**Table of surface energy and work function for films with (010) faces**

So far I have finished 15 films with (010) faces. The table shows their surface energy and work function, all calculated with PBEsol in VASP 6.6.1.

```json
[
  {"crystal": "W4Mo(010)", "crystal structure": "Fmmm", "film": "8.9 Å", "surface energy (J/m²)": 3.498, "work function (eV)": 4.911},
  {"crystal": "WMo(010)", "crystal structure": "Cmmm", "film": "11.1 Å", "surface energy (J/m²)": 3.318, "work function (eV)": 4.708},
  {"crystal": "CoWP(010)", "crystal structure": "Pnma", "film": "3.7 Å", "surface energy (J/m²)": 2.639, "work function (eV)": 4.625},
  {"crystal": "ZrCoH3(010)", "crystal structure": "Cmcm", "film": "10.3 Å", "surface energy (J/m²)": 2.561, "work function (eV)": 4.825},
  {"crystal": "TiSi2(010)", "crystal structure": "Fddd", "film": "10.2 Å", "surface energy (J/m²)": 2.205, "work function (eV)": 4.647},
  {"crystal": "PdPtSi2(010)", "crystal structure": "Pmc2_1", "film": "6.0 Å", "surface energy (J/m²)": 2.197, "work function (eV)": 4.938},
  {"crystal": "NiCu3(010)", "crystal structure": "C2/m", "film": "7.5 Å", "surface energy (J/m²)": 2.093, "work function (eV)": 4.542},
  {"crystal": "ZrHfTa2NbC5(010)", "crystal structure": "Imm2", "film": "4.5 Å", "surface energy (J/m²)": 1.988, "work function (eV)": 3.344},
  {"crystal": "Ni2SiGe(010)", "crystal structure": "P2_1/m", "film": "8.5 Å", "surface energy (J/m²)": 1.912, "work function (eV)": 4.796},
  {"crystal": "Zr3Hf2C2N3(010)", "crystal structure": "Immm", "film": "4.6 Å", "surface energy (J/m²)": 1.854, "work function (eV)": 2.531},
  {"crystal": "AlCu3(010)", "crystal structure": "P2_1/m", "film": "6.7 Å", "surface energy (J/m²)": 1.691, "work function (eV)": 4.328},
  {"crystal": "Ag2PdO2(010)", "crystal structure": "Immm", "film": "4.5 Å", "surface energy (J/m²)": 0.889, "work function (eV)": 5.153},
  {"crystal": "Ta2S5(010)", "crystal structure": "Pmmn", "film": "14.6 Å", "surface energy (J/m²)": 0.580, "work function (eV)": 5.365},
  {"crystal": "Cu2SnS3(010)", "crystal structure": "Cc", "film": "5.7 Å", "surface energy (J/m²)": 0.483, "work function (eV)": 5.032},
  {"crystal": "Na6ZnGe2(010)", "crystal structure": "C2/m", "film": "5.2 Å", "surface energy (J/m²)": 0.333, "work function (eV)": 2.333}
]
```

In this table, the work function and the surface energy show no clear connection. The mean work function differs between the two groups, at 3.567 eV for the 3 crystals that contain zirconium and 4.615 eV for all others.